Electron affinity, ionisation energy and band gap of selected films with (010) faces

The table lists the electron affinity, ionisation energy and band gap of 11 films with (010) faces, calculated at the BLYP level with SIESTA. The crystal structures were relaxed beforehand with PBEsol.

<table>
<tr><th>crystal</th><th>crystal structure</th><th>film</th><th>electron affinity (eV)</th><th>ionisation energy (eV)</th><th>band gap (eV)</th></tr>
<tr><td>Na2MnCl4(010)</td><td>Pbam</td><td>5.9 Å</td><td>3.03</td><td>4.779</td><td>1.75</td></tr>
<tr><td>YTaO4(010)</td><td>P2/c</td><td>10.8 Å</td><td>3.10</td><td>7.224</td><td>4.12</td></tr>
<tr><td>Sc3AlN4(010)</td><td>C2/m</td><td>7.7 Å</td><td>2.29</td><td>2.889</td><td>0.60</td></tr>
<tr><td>Ga3SbAs2(010)</td><td>Cc</td><td>7.1 Å</td><td>3.46</td><td>4.388</td><td>0.93</td></tr>
<tr><td>TaNO(010)</td><td>P2_1/c</td><td>7.5 Å</td><td>2.11</td><td>2.848</td><td>0.74</td></tr>
<tr><td>ScAlN2(010)</td><td>C2/m</td><td>4.5 Å</td><td>2.89</td><td>3.275</td><td>0.39</td></tr>
<tr><td>GeSnO4(010)</td><td>Cmmm</td><td>6.6 Å</td><td>6.13</td><td>7.399</td><td>1.27</td></tr>
<tr><td>ZrHfO4(010)</td><td>Pmmn</td><td>7.1 Å</td><td>2.05</td><td>5.525</td><td>3.48</td></tr>
<tr><td>Ta2WMoN4(010)</td><td>Cm</td><td>6.1 Å</td><td>3.20</td><td>3.375</td><td>0.18</td></tr>
<tr><td>Sc2AlInN4(010)</td><td>Cm</td><td>7.8 Å</td><td>3.01</td><td>3.501</td><td>0.49</td></tr>
<tr><td>ZrTiPb2O6(010)</td><td>Amm2</td><td>4.0 Å</td><td>3.33</td><td>4.512</td><td>1.18</td></tr>
</table>

The highest ionisation energy in the table, 7.399 eV, belongs to GeSnO4(010), and the lowest, 2.848 eV, to TaNO(010). The band gap generally follows the ionisation energy, being larger in crystals whose ionisation energy is higher.

A counterexample is given by Ta2WMoN4(010) and TaNO(010). With an ionisation energy of 3.375 eV, Ta2WMoN4(010) exceeds TaNO(010) (2.848 eV) in this respect, but its band gap, 0.18 eV, is smaller than the 0.74 eV found for TaNO(010). Another deviation is found for GeSnO4(010) relative to ZrHfO4(010). Despite a higher ionisation energy (7.399 eV versus 5.525 eV), GeSnO4(010) has a band gap of 1.27 eV, which is smaller than the 3.48 eV obtained for ZrHfO4(010). Crystals that contain nitrogen, 5 in number, show a mean ionisation energy of 3.178 eV, whereas the others show a mean of 5.638 eV.